Band gap, density and net spin moment per atom of crystals of space group I4/mcm from calculation

For 8 crystals of space group I4/mcm, we calculated the band gap, density and net spin moment per atom with PBE, using VASP. The results are given below.

| crystal | band gap (eV) | density (g/cm³) | net moment per atom (μB) |
|---|---|---|---|
| FeGe2 | 0.000 | 7.701 | 0.000 |
| SrMnO3 | 0.446 | 5.640 | 0.000 |
| MgMnO3 | 0.486 | 4.356 | 0.000 |
| MnCdO3 | 0.293 | 6.761 | 0.000 |
| CaMnO3 | 0.558 | 4.508 | 0.000 |
| Li5VP2O9 | 0.000 | 2.840 | 0.118 |
| SrRuO3 | 0.000 | 6.322 | 0.378 |
| CrSb2 | 0.000 | 7.988 | 0.688 |

Where the band gap is larger, the net spin moment per atom is usually smaller. Along the series MgMnO3 0.486 eV, CaMnO3 0.558 eV, SrMnO3 0.446 eV, the band gap changes direction as the element moves down its group. Averaged over the 4 crystals that contain manganese, the band gap is 0.446 eV, against 0.000 eV for the other crystals. PBE usually gives band gaps smaller than measured values.